We calculated the energy above the bulk, effective hole mass, band gap and effective electron mass of 10 sheets that contain selenium with rVV10, running the calculations in the unnamed code. The table gathers the results.

```
crystal              form  energy above the bulk (J/m²)  hole mass (mₑ)  band gap (eV)  electron mass (mₑ)
Al2Se5           4 layers                         0.362           0.625            1.2                0.24
In2SeS       single layer                         0.313           3.560            1.4                0.20
PbAs2Te2Se2      2 layers                         0.431           0.390            0.4                0.08
HfIn2Se3         2 layers                         0.529           0.496            0.3                0.47
Ag2WSe4          2 layers                         0.402           0.618            1.0                0.63
ScSbTe2Se    single layer                         0.423           0.204            0.9                0.26
BiSbTeSe2    single layer                         0.434           0.507            0.8                0.09
Th2SeS5          2 layers                         0.329           0.826            1.4                0.35
Ga4Se3S          4 layers                         0.311           2.014            0.8                0.13
AsSe2            2 layers                         0.428           0.316            1.1                0.38
```

Of all the crystals listed, Ag2WSe4 has the largest effective electron mass and PbAs2Te2Se2 the smallest effective electron mass, with 0.63 mₑ and 0.08 mₑ. The effective electron mass and the band gap do not follow each other in any clear way across these crystals. The 3 crystals that contain tellurium have a mean effective electron mass of 0.14 mₑ. For the others the mean is 0.34 mₑ.